Crystals of space group Fm-3m: bulk modulus, formation energy and shear modulus

Calculated values of the bulk modulus, formation energy and shear modulus are reported here for 8 crystals of space group Fm-3m. All calculations used PBE as implemented in VASP 6.6.1.

```
crystal    bulk modulus (GPa)  formation energy (eV/atom)  shear modulus (GPa)
Rb2WBr6                  9.94                       -1.12                  4.7
Ti6AgAu                120.26                       -0.07                 18.6
BaCaTi2O6              168.27                       -3.07                106.1
FePb2H6                 52.83                        0.19                  9.3
Ba2NbAlO6              157.22                       -2.93                 92.6
Ba2ZrTiO6              156.59                       -3.19                 97.3
Cs2NiF6                 16.13                       -2.23                  6.7
Ba2TiTaO6              162.98                       -3.06                 98.6
```

The shear modulus ranges from 4.7 GPa for Rb2WBr6 to 106.1 GPa for BaCaTi2O6. In general, the bulk modulus is higher where the shear modulus is higher, although the trend is not strict. The tendency does not hold for Ba2ZrTiO6 and Ba2NbAlO6. Although Ba2ZrTiO6 has a higher shear modulus (97.3 GPa, against 92.6 GPa for Ba2NbAlO6), its bulk modulus of 156.59 GPa is lower than the 157.22 GPa of Ba2NbAlO6. Separating the table into the 4 crystals that contain barium and the rest gives mean values of shear modulus of 98.6 GPa and 9.8 GPa, respectively.